For 9 crystals that contain titanium, formation energy, density and volume per atom were calculated with PBE using CP2K 2026.2. The results are given below.

| crystal | structure | formation energy (eV/atom) | density (g/cm³) | volume per atom (Å³) |
|---|---|---|---|---|
| TiSi3O8 | Immm | -2.6024 | 4.124 | 8.7 |
| HfTiRu2O8 | P2/m | -2.0373 | 6.834 | 11.3 |
| BaSr2Ti3O9 | P4/mmm | -3.1311 | 5.270 | 12.6 |
| BaSrTi2O6 | Amm2 | -3.1280 | 5.309 | 13.0 |
| TiSiN2O | Cm | -1.6992 | 3.006 | 13.3 |
| Ti3TaSi4 | Pmmm | -0.4605 | 6.072 | 14.9 |
| TiRuSi4 | R-3m | -0.3178 | 4.607 | 15.7 |
| TiAl3 | I4/mmm | -0.4101 | 3.358 | 15.9 |
| TiNb2 | CdI2 type | 0.0002 | 7.232 | 17.9 |

Sorting the entries by formation energy does not produce any clear trend in density. TiNb2 has the highest density, at 7.232 g/cm³. TiSiN2O has the lowest, at 3.006 g/cm³.